# Table of density, mean nearest-neighbour distance and formation energy for crystals that contain nickel

For 12 crystals that contain nickel, we report the density, mean nearest-neighbour distance and formation energy as obtained from calculations with r2SCAN, run in the unnamed code. The mean atomic mass is included for reference and comes from the formula, not from the calculations. Not every crystal here is known to be makeable, since calculations of this kind do not settle that question, and some exist only on paper.

```
crystal	structure	mean atomic mass (u)	density (g/cm³)	mean nearest-neighbour distance (Å)	formation energy (eV/atom)
Ni2Pt2Si3Ge	Pm	83	9.89	2.357	-0.5147
FeNi3	Cu3Au type	58	8.88	2.485	-0.1308
InNi4Sn2Sb	I4/mmm	89	8.31	2.597	0.1573
NiPdSiGe	Pm	66	7.88	2.358	-0.4018
Ti4Ni5SiGe2	C2	55	6.79	2.406	-0.3847
La2NiSiSe6	P4/mmm	84	6.15	2.588	-1.0554
VNiO3	R-3	32	5.43	1.883	-2.0208
NiPd2Si6	I4/mmm	49	5.43	2.417	-0.2094
Co2NiRuSi8	Pmmm	42	5.27	2.315	-0.3818
Ni3Cu3SeS5	P3m1	50	5.20	2.211	-0.2604
CaNiGe	P4/nmm	57	4.97	2.594	-0.5649
Ca2NiH4	Cmmm	20	2.75	1.824	-0.4582
```

Among the crystals listed, the largest mean nearest-neighbour distance belongs to InNi4Sn2Sb (2.597 Å) and the smallest mean nearest-neighbour distance to Ca2NiH4 (1.824 Å). Looking at the mean atomic mass and the mean nearest-neighbour distance side by side, the two tend to increase together: a higher mean atomic mass mostly comes with a larger mean nearest-neighbour distance. One departure from this trend is Ni2Pt2Si3Ge: its mean atomic mass of 83 u is higher than that of NiPd2Si6 (49 u), yet its mean nearest-neighbour distance, 2.357 Å, is smaller than the 2.417 Å of NiPd2Si6. The crystals NiPdSiGe and CaNiGe likewise depart from the tendency. Although NiPdSiGe has the higher mean atomic mass of the two, 66 u against 57 u for CaNiGe, it shows the smaller mean nearest-neighbour distance, 2.358 Å against 2.594 Å.